Band gaps of crystals that contain oxygen

For 13 crystals that contain oxygen, the band gaps were obtained from PBE+D3(BJ) calculations carried out with SIESTA, and the results are collected in the following table. Unlike the other columns, the mean atomic mass is determined by the formula alone and was not calculated.

| crystal | structure | mean atomic mass (u) | band gap (eV) |
|---|---|---|---|
| Hg6Si2O7 | C2/m | 91.4 | 0.7 |
| Ag2CO3 | P6_3/mmc | 46.0 | 0.8 |
| CdSnO3 | R-3 | 55.8 | 0.8 |
| K3Ba2NaSn2O8 | P1 | 48.8 | 1.5 |
| SiO2 | fluorite | 20.0 | 1.7 |
| MgZnO2 | P4/mmm | 30.4 | 1.7 |
| MgSnO3 | R32 | 38.2 | 2.0 |
| In2Si2O7 | C2/m | 36.2 | 2.6 |
| MgGeO3 | R32 | 29.0 | 2.6 |
| MgI2O6 | P3 | 41.6 | 3.0 |
| Na2CO3 | P6_3/mmc | 17.7 | 3.4 |
| NaH4C3N3O4 | P-1 | 11.3 | 4.6 |
| BPO4 | I-4 | 17.6 | 7.7 |

As a rule, those crystals whose mean atomic mass is higher have a band gap that is smaller. Not every pair follows the trend. MgI2O6, whose mean atomic mass is higher than that of SiO2 (41.6 u versus 20.0 u), has a band gap of 3.0 eV, which is larger than the 1.7 eV found for SiO2. Although the mean atomic mass of Na2CO3 (17.7 u) is close to that of BPO4 (17.6 u), the two differ markedly in band gap, with 3.4 eV and 7.7 eV. At the upper end of the range of band gaps stands BPO4 with 7.7 eV, and at the lower end Hg6Si2O7 with 0.7 eV.